Table of defect formation energy, gap between filled and empty levels and maximum shift of a host atom for 18 oxygen interstitials in crystals that contain oxygen. The calculations were done in VASP 6.6.1 with PBEsol.

```
crystal     crystal structure                                                                   defect  defect formation energy (eV)  gap between filled and empty levels (eV)  max. shift of a host atom (Å)
ZrTi3O8                    Pm                                         O interstitial, cell of 25 atoms                          0.62                                      2.76                           1.10
HfO2                   Pca2_1                                         O interstitial, cell of 25 atoms                          7.17                                      3.51                           0.67
SnO2                 P4_2/mnm                                         O interstitial, cell of 25 atoms                          4.90                                      0.95                           0.73
ScGaO3               P6_3/mmc                                         O interstitial, cell of 31 atoms                          0.28                                      2.38                           0.58
LiH2BrO                  Cmcm                                         O interstitial, cell of 41 atoms                          0.55                                      2.79                           0.54
Ba3ZrTi2O9              P-3m1                                         O interstitial, cell of 31 atoms                          4.24                                      1.11                           0.33
SnSiO4                   P2_1                                         O interstitial, cell of 25 atoms                          1.41                                      2.19                           0.46
InCuO2                   R-3m                                         O interstitial, cell of 29 atoms                         -0.41                                      0.21                           0.26
WO3                    P4/nmm                                         O interstitial, cell of 33 atoms                          3.37                                      0.02                           0.04
Ag5IO6                   R-3c                                         O interstitial, cell of 25 atoms                          1.30                                      0.00                           1.12
Zr2HfTiO8               I-42m                                         O interstitial, cell of 25 atoms                          1.66                                      3.10                           0.79
K2MoO4                 spinel                                         O interstitial, cell of 29 atoms                          0.93                                      3.09                           0.73
HfZnO3                    R32                                         O interstitial, cell of 41 atoms                          0.89                                      3.43                           0.73
Mg4ZrTiO8                C2/m                                         O interstitial, cell of 29 atoms                          1.19                                      2.81                           0.78
SiGeO4                   Cmmm  O interstitial, +2% biaxial strain in the (001) plane, cell of 25 atoms                          3.51                                      2.71                           0.69
GaInO3                    R3c                                         O interstitial, cell of 41 atoms                          2.01                                      1.52                           0.96
In2CdO4                  Imma                                         O interstitial, cell of 29 atoms                          1.58                                      0.00                           0.74
LiTaO3                    R3c                                         O interstitial, cell of 41 atoms                          1.60                                      3.12                           0.76
```

The O interstitial in Ag5IO6 comes out with the largest maximum shift of a host atom, 1.12 Å. The smallest maximum shift of a host atom belongs to the O interstitial in WO3, at 0.04 Å. Sorting by maximum shift of a host atom leaves the gap between filled and empty levels column without any clear trend.

We treat the defects as neutral and give their energies for exchange of atoms with the pure elements.